We calculated the density of states near the Fermi level and work function of 6 single layers with LDA, using VASP. The results are collected in the table. We took the crystal structures from an earlier relaxation with r2SCAN.

| crystal | DOS within 0.2 eV of the Fermi level (states/eV per atom) | work function (eV) |
|---|---|---|
| Ti2Se3S | 0.3 | 5.647 |
| In2GeTe4 | 0.2 | 5.390 |
| Ti4Te5Se3 | 0.4 | 5.227 |
| Zr4Te5Se3 | 0.2 | 5.133 |
| Hf4Te5Se3 | 0.2 | 5.008 |
| CdWMoO6 | 0.4 | 4.858 |

Of the crystals in the table, Ti2Se3S has the largest work function (5.647 eV) and CdWMoO6 the smallest (4.858 eV). The density of states near the Fermi level does not follow the work function in any clear way here.